### Values of formation energy and static permittivity for crystals that contain aluminium

Listed are 9 crystals that contain aluminium with their formation energy and static permittivity, each calculated with PBE in the unnamed code.

| crystal | structure | formation energy (eV/atom) | static relative permittivity |
|---|---|---|---|
| GaAlN2 | Cm | -0.905 | 9.7 |
| ScAlGaInN4 | Pm | -0.775 | 12.1 |
| Al2CS | R3m | -0.480 | 11.2 |
| AlGa2P3 | Imm2 | -0.499 | 12.0 |
| Al2GaN3 | Cm | -1.059 | 9.4 |
| Sc3AlGaN5 | R3m | -1.318 | 43.7 |
| ScAl3In2N6 | Cm | -0.838 | 11.3 |
| Al2GaB3P6 | Cm | -0.207 | 11.0 |
| AlGa2N3 | Cm | -0.747 | 10.1 |

- The static permittivity of Sc3AlGaN5, 43.7, is the highest in the table, and that of Al2GaN3, 9.4, is the lowest.
- The static permittivity does not follow the formation energy in any clear way here.
- The 3 crystals that contain scandium have a mean static permittivity of 22.4, the others one of 10.6.